### Distance to the site's neighbours and substitution energy for point defects in crystals that contain sulfur, as calculated

We list below the distance to the site's neighbours and substitution energy of 14 point defects in crystals that contain sulfur. None of these numbers is measured: all come from r2SCAN+rVV10 calculations run in the unnamed code.

| crystal | crystal structure | defect | mean distance to neighbours (Å) | substitution energy (eV) |
|---|---|---|---|---|
| TaMoS4 | P-6m2 | Nb-doped, cell of 24 atoms | 2.457 | -0.81 |
| AgSbS | Pnma | P-doped, cell of 24 atoms | 2.427 | 1.16 |
| ReMo3S8 | Pmm2 | V-doped, cell of 24 atoms | 2.350 | -0.55 |
| ReW3SeS7 | P3m1 | F-doped, cell of 36 atoms | 2.281 | 0.00 |
| Hf2SnSe3S3 | P3m1 | Pb-doped, cell of 36 atoms | 2.676 | 1.28 |
| Cu2ZnSnS4 | I-4 | Pb-doped, cell of 32 atoms | 2.744 | 1.95 |
| ZrS2 | CdI2 type | Na-doped, cell of 27 atoms | 2.734 | 6.85 |
| TaS2 | R3m | Se-doped, cell of 24 atoms | 2.615 | 0.46 |
| GeS2 | P4_2/nmc | Se-doped, cell of 24 atoms | 2.355 | 0.32 |
| Bi4Sb2Te8S | C2/m | Mg-doped, cell of 30 atoms | 2.911 | -1.16 |
| Mo2TeSeS2 | P3m1 | N-doped, cell of 36 atoms | 1.988 | 1.36 |
| Cu3AsS4 | I-42m | P-doped, cell of 32 atoms | 2.102 | -0.61 |
| CrMo3Se4S4 | P3m1 | Sb-doped, cell of 36 atoms | 2.577 | 5.13 |
| W2Mo2TeS7 | P3m1 | N-doped, cell of 36 atoms | 2.007 | 2.00 |

The substitution energy is highest for Na-doped ZrS2, at 6.85 eV, and lowest for Mg-doped Bi4Sb2Te8S, at -1.16 eV. For these crystals, the substitution energy does not rise or fall in any regular way with the distance to the site's neighbours. Although Pb-doped Cu2ZnSnS4 and Na-doped ZrS2 are nearly equal in distance to the site's neighbours, at 2.744 Å and 2.734 Å, they differ clearly in substitution energy, at 1.95 eV and 6.85 eV. Each defect is neutral, and its energy assumes that atoms are exchanged with the pure elements.